# Calculated values of band gaps across crystals of four elements

Below we give the band gaps for 9 crystals of four elements, as calculated with HSE06@PBE in GPAW 26.7.0. We relax all crystal structures with PBE before these calculations. The mean atomic mass does not come from the calculations but follows directly from the formula.

| crystal | mean atomic mass (u) | band gap (eV) |
|---|---|---|
| Cs2SnI4Br2 (Imm2) | 117 | 1.2 |
| Ba7CaHf8O24 (Pm-3m) | 70 | 5.3 |
| Li2TaNbO6 (Amm2) | 38 | 5.3 |
| Mg4SiSnO8 (F-43m) | 27 | 4.8 |
| Ba2TaBiS6 (R-3) | 86 | 1.7 |
| YTaGe2O8 (I-4m2) | 45 | 5.4 |
| Zn2BeTeS2 (Imm2) | 55 | 2.1 |
| Mg2SiCO6 (R32) | 18 | 6.1 |
| Cs2Au2Br5Cl (Fmm2) | 109 | 1.3 |

With 6.1 eV, Mg2SiCO6 reaches the largest band gap of the set. Cs2SnI4Br2 marks the other end with 1.2 eV. A higher mean atomic mass mostly goes with a smaller band gap in this set.

One exception is YTaGe2O8: its mean atomic mass is higher than that of Mg4SiSnO8 (45 u against 27 u), yet its band gap is larger (5.4 eV against 4.8 eV). We split the table into the 5 crystals that contain oxygen and the others. Their mean band gap is 5.4 eV and 1.6 eV, respectively. Whether all of these crystals can be prepared remains open from such calculations, since some exist only on paper.